# Computed formation energy, maximum zone-centre phonon frequency without LO shift and volume per atom across crystals that contain ruthenium

Table of formation energy, maximum zone-centre phonon frequency without LO shift and volume per atom, calculated with SevenNet-0 in SevenNet, covering 9 crystals that contain ruthenium. Mean atomic mass comes straight from the formula, not from the calculations.

```
crystal               mean atomic mass (u)  formation energy (eV/atom)  max. phonon at Γ, no LO shift (cm⁻¹)  volume per atom (Å³)
SrHfRu6Si4 (P6/mmm)                     82                       −0.51                                   471                 16.14
Ti2Ta2NbRu5 (P4/mmm)                   106                       −0.51                                   234                 15.55
PdRuGe (P4/nmm)                         93                       −0.32                                   255                 15.27
Pd4PtRuSi3 (Pm)                         90                       −0.61                                   341                 14.49
RuGe (CsCl type)                        87                       −0.22                                    75                 14.34
BaSrRu2O6 (Amm2)                        52                       −1.71                                   461                 13.15
Al4CoNiRu2 (R-3m)                       53                       −0.70                                   314                 12.74
FeRu (R-3m)                             78                        0.09                                   239                 12.16
Co2NiRu3 (P-3m1)                        80                        0.17                                   234                 12.11
```

There is a general tendency here for a higher mean atomic mass to go with a larger volume per atom. Compare Co2NiRu3 with BaSrRu2O6: Co2NiRu3 has the higher mean atomic mass (80 u against 52 u) but the smaller volume per atom (12.11 Å³ against 13.15 Å³).